## Table of ionisation energy and electron affinity for films that contain tin

This table holds calculated values of the ionisation energy and electron affinity for 10 films that contain tin. The calculations were done in VASP at the PBE+D3(BJ) level. The crystal structures used here had been relaxed beforehand with PBE.

| crystal | crystal structure | film | ionisation energy (eV) | electron affinity (eV) |
|---|---|---|---|---|
| GeSnO4(100) | P-42_1m | 7.0 Å | 8.012 | 6.323 |
| SnO2(100) | rutile | 7.2 Å | 7.981 | 6.410 |
| ZnSnO3(100) | C2/m | 19.0 Å | 6.067 | 5.532 |
| SnSeS(110) | Imma | 10.8 Å | 5.835 | 5.281 |
| SnSiO4(001) | P-42_1m | 11.9 Å | 5.271 | 5.211 |
| SiSn(100) | Pmma | 4.2 Å, H-capped | 4.975 | 3.234 |
| SnGeSiC(11-20) | P3m1 | 7.5 Å | 4.541 | 4.383 |
| Ge2SnPb(11-20) | R3m | 4.5 Å | 4.388 | 4.120 |
| Si2GeSnC2(11-20) | P3m1 | 7.1 Å | 4.334 | 4.192 |
| Al8SiSnC4(11-20) | – | 7 Å, Sn at the surface | 4.129 | 4.056 |

The highest ionisation energy in the table belongs to GeSnO4(100) (8.012 eV). The lowest ionisation energy belongs to Al8SiSnC4(11-20) (4.129 eV). Crystals with a larger electron affinity mostly have a higher ionisation energy as well, although this is a tendency rather than a strict rule. An exception appears with Si2GeSnC2(11-20) and SiSn(100). The ionisation energy of Si2GeSnC2(11-20) is lower (4.334 eV, against 4.975 eV for SiSn(100)), even though Si2GeSnC2(11-20) has the larger electron affinity (4.192 eV, against 3.234 eV). Averaged over the 4 crystals that contain oxygen, the ionisation energy is 6.833 eV, compared with 4.700 eV for the remaining crystals.